The following table gives the calculated volume per atom, minimum optical phonon frequency, maximum zone-centre phonon frequency without LO shift and density of 12 crystals of space group Fm-3m that contain antimony. The calculations were carried out with MACE-MPA-0 in MACE.

| crystal | volume per atom (Å³) | min. optical phonon at Γ (cm⁻¹) | max. phonon at Γ, no LO shift (cm⁻¹) | density (g/cm³) |
|---|---|---|---|---|
| K3Sb | 37.464 | 65.24 | 125 | 2.65 |
| ScPb2SbO6 | 13.781 | −138.40 | 747 | 8.16 |
| ScHg2SbO6 | 13.290 | −255.04 | 802 | 8.30 |
| ScCd2SbO6 | 12.984 | −270.89 | 819 | 6.24 |
| Sr2SbPO6 | 12.895 | −125.35 | 746 | 5.46 |
| Na3Sb | 26.253 | 81.78 | 162 | 3.02 |
| K2NbSbO6 | 13.109 | 138.34 | 800 | 4.93 |
| Pb2SbPO6 | 13.110 | −131.40 | 740 | 8.40 |
| Li3Sb | 17.638 | 154.74 | 335 | 3.36 |
| Ba2AlSbO6 | 13.156 | 134.01 | 662 | 6.56 |
| Ba3Sb | 42.902 | −50.24 | 45 | 5.16 |
| Ca2SbPO6 | 12.371 | −211.87 | 810 | 4.41 |

Crystals with a larger volume per atom tend to have a lower maximum zone-centre phonon frequency without LO shift. Comparison of ScHg2SbO6 with Sr2SbPO6 shows a departure from this pattern. The volume per atom of ScHg2SbO6 is larger (13.290 Å³ compared with 12.895 Å³), whereas its maximum zone-centre phonon frequency without LO shift is higher (802 cm⁻¹ compared with 746 cm⁻¹). Another deviation is observed for ScPb2SbO6 and Pb2SbPO6. Of the two, the larger volume per atom belongs to ScPb2SbO6, at 13.781 Å³ against 13.110 Å³, whereas the maximum zone-centre phonon frequency without LO shift of ScPb2SbO6 is higher, at 747 cm⁻¹ against 740 cm⁻¹. In the series Li3Sb 17.638 Å³, Na3Sb 26.253 Å³, K3Sb 37.464 Å³, in which a single element is replaced by the next one down its group, the volume per atom rises at each step. When the 8 crystals that contain oxygen are taken separately, their volumes per atom average 13.087 Å³. The other crystals average 31.064 Å³.

Where a phonon frequency appears as negative in the table, an imaginary frequency is meant, and the structure is thereby shown not to be stable in this form.